Crystals that contain carbon: volume per atom, density and formation energy

The volume per atom, density and formation energy given here for 19 crystals that contain carbon are computed values. They come from PBEsol calculations carried out with VASP.

```json
[
  {"crystal": "ZrFe2C", "structure": "Heusler", "volume per atom (Å³)": 10.9, "density (g/cm³)": 8.197, "formation energy (eV/atom)": 0.706},
  {"crystal": "Si8Ge5C", "structure": "R3m", "volume per atom (Å³)": 19.6, "density (g/cm³)": 3.638, "formation energy (eV/atom)": 0.192},
  {"crystal": "Si2C", "structure": "I4_1/amd", "volume per atom (Å³)": 12.9, "density (g/cm³)": 2.930, "formation energy (eV/atom)": 0.171},
  {"crystal": "TaRuCN", "structure": "P-6", "volume per atom (Å³)": 11.0, "density (g/cm³)": 11.654, "formation energy (eV/atom)": 0.029},
  {"crystal": "Ta3VW2C6", "structure": "P-6", "volume per atom (Å³)": 11.1, "density (g/cm³)": 12.853, "formation energy (eV/atom)": -0.021},
  {"crystal": "TaNb2WC4", "structure": "Pmm2", "volume per atom (Å³)": 11.1, "density (g/cm³)": 11.232, "formation energy (eV/atom)": -0.218},
  {"crystal": "TaWMoC3", "structure": "R3", "volume per atom (Å³)": 10.6, "density (g/cm³)": 12.985, "formation energy (eV/atom)": -0.233},
  {"crystal": "YRe2GeC", "structure": "Cmcm", "volume per atom (Å³)": 15.9, "density (g/cm³)": 11.420, "formation energy (eV/atom)": -0.292},
  {"crystal": "NbMoC", "structure": "P4/nmm", "volume per atom (Å³)": 12.7, "density (g/cm³)": 8.727, "formation energy (eV/atom)": -0.439},
  {"crystal": "Nb3VC2", "structure": "P3m1", "volume per atom (Å³)": 13.2, "density (g/cm³)": 7.435, "formation energy (eV/atom)": -0.463},
  {"crystal": "Hf2Al3C4", "structure": "P6_3/mmc", "volume per atom (Å³)": 11.6, "density (g/cm³)": 7.727, "formation energy (eV/atom)": -0.547},
  {"crystal": "Ta8NbWC10", "structure": "P2/m", "volume per atom (Å³)": 10.9, "density (g/cm³)": 14.059, "formation energy (eV/atom)": -0.584},
  {"crystal": "CO2", "structure": "Ima2", "volume per atom (Å³)": 9.2, "density (g/cm³)": 2.634, "formation energy (eV/atom)": -0.984},
  {"crystal": "Zr2Hf2PC3", "structure": "R-3m", "volume per atom (Å³)": 13.7, "density (g/cm³)": 9.159, "formation energy (eV/atom)": -1.070},
  {"crystal": "Zr6As5C", "structure": "C2/m", "volume per atom (Å³)": 18.7, "density (g/cm³)": 6.929, "formation energy (eV/atom)": -1.109},
  {"crystal": "Zr3Hf3C2N2", "structure": "R-3", "volume per atom (Å³)": 14.3, "density (g/cm³)": 10.024, "formation energy (eV/atom)": -1.162},
  {"crystal": "Hf4Ti2CN5", "structure": "P-3m1", "volume per atom (Å³)": 10.9, "density (g/cm³)": 11.369, "formation energy (eV/atom)": -1.680},
  {"crystal": "Hf3CN2", "structure": "P2_1/m", "volume per atom (Å³)": 11.6, "density (g/cm³)": 13.690, "formation energy (eV/atom)": -1.714},
  {"crystal": "CaCO3", "structure": "Ama2", "volume per atom (Å³)": 12.2, "density (g/cm³)": 2.717, "formation energy (eV/atom)": -2.316}
]
```

Knowing the formation energy of a crystal in this table does not help predict its volume per atom. Of all crystals listed, ZrFe2C has the highest formation energy (0.706 eV/atom). CaCO3 has the lowest formation energy (-2.316 eV/atom). 5 crystals in the table contain hafnium. Their mean formation energy is -1.235 eV/atom. The remaining crystals average -0.397 eV/atom.